### Comparing minimum optical phonon frequency and Poisson's ratio across crystals that contain phosphorus

I calculated the minimum optical phonon frequency and Poisson's ratio of 15 crystals that contain phosphorus with PBE. The program used was the unnamed code. The results are collected in the table.

| crystal | min. optical phonon at Γ (cm⁻¹) | Poisson's ratio |
|---|---|---|
| AgPO3 (Fd-3m) | -60.65 | 0.3163 |
| InPO4 (Cmmm) | -158.95 | 0.2997 |
| AuPS4 (I-4) | 78.77 | 0.2809 |
| In3As2P (I-4m2) | 49.61 | 0.2796 |
| Zr2As3PS12 (Pm) | 50.27 | 0.2772 |
| In3AsP2 (I-4m2) | 54.08 | 0.2771 |
| Al2InSbP2 (P3m1) | 46.84 | 0.2670 |
| Al4SbAsP2 (R3m) | 50.84 | 0.2564 |
| CaMgHf2P4 (P4/mmm) | 51.40 | 0.2444 |
| GaP (wurtzite) | 77.06 | 0.2294 |
| Ga3As2P (P3m1) | 56.61 | 0.2270 |
| Ga3As2P (I-4m2) | 72.90 | 0.2268 |
| AlBP2 (P3m1) | 128.86 | 0.2182 |
| RuP2 (Pnnm) | 188.46 | 0.2046 |
| Li2TaPO6 (R3) | 172.42 | 0.2036 |

- The minimum optical phonon frequency ranges from -158.95 cm⁻¹ for InPO4 to 188.46 cm⁻¹ for RuP2.
- When the minimum optical phonon frequency is higher, the Poisson's ratio is usually lower.
- One exception can be seen when AuPS4 is compared with Al4SbAsP2. AuPS4 has the higher minimum optical phonon frequency, 78.77 cm⁻¹ against 50.84 cm⁻¹. But its Poisson's ratio is higher, 0.2809 against 0.2564.
- A mean minimum optical phonon frequency of -15.73 cm⁻¹ is found for the 3 crystals that contain oxygen. The remaining crystals give a mean of 75.48 cm⁻¹.

The phonon frequencies are collected in the table. A frequency below zero in the table is really an imaginary frequency. It tells us that this form of the structure is not stable.